Point defects in crystals that contain niobium: calculated maximum shift of a host atom, density of states near the Fermi level and outward shift of the neighbours

This table collects our LDA results for the maximum shift of a host atom, density of states near the Fermi level and outward shift of the neighbours of 10 point defects in crystals that contain niobium. We run all calculations in the unnamed plane-wave code.

| crystal | crystal structure | defect | max. shift of a host atom (Å) | DOS within 0.4 eV of the Fermi level (states/eV per atom) | mean outward shift of neighbours (Å) |
|---|---|---|---|---|---|
| Hf5NbC6 | P-3m1 | Hf vacancy (site 3 of 3), cell of 47 atoms | 0.07 | 0.227 | 0.068 |
| NbN | WC type | N vacancy, cell of 35 atoms | 0.02 | 0.240 | 0.010 |
| Nb2MoN3 | Cmcm | Nb vacancy, cell of 35 atoms | 0.11 | 0.264 | 0.090 |
| BaTaNb2O6 | Amm2 | O vacancy (next to 2 Nb and 2 Ta), cell of 29 atoms | 0.46 | 0.343 | 0.021 |
| Zr2NbMoN4 | Pmm2 | Nb vacancy, cell of 31 atoms | 0.16 | 0.345 | 0.115 |
| NbSiC2 | P6_3mc | Si-on-C antisite (next to 1 Nb and 3 Si), cell of 32 atoms | 0.65 | 0.370 | 0.301 |
| Ta2Nb4C3 | Cm | Ta vacancy (site 2 of 2), cell of 26 atoms | 0.09 | 0.511 | 0.087 |
| Nb4P3C | P3m1 | C vacancy (site 2 of 2), cell of 47 atoms | 0.18 | 0.514 | 0.149 |
| Nb3Sb | P4_2/mmc | Nb-on-Sb antisite, −2.4% biaxial strain in the (001) plane, cell of 32 atoms | 0.02 | 0.645 | -0.014 |
| TaNbRu6 | C2/m | Ta vacancy, cell of 31 atoms | 0.11 | 1.099 | -0.079 |

For these crystals, the outward shift of the neighbours tells us little about the density of states near the Fermi level: the two show no clear relation.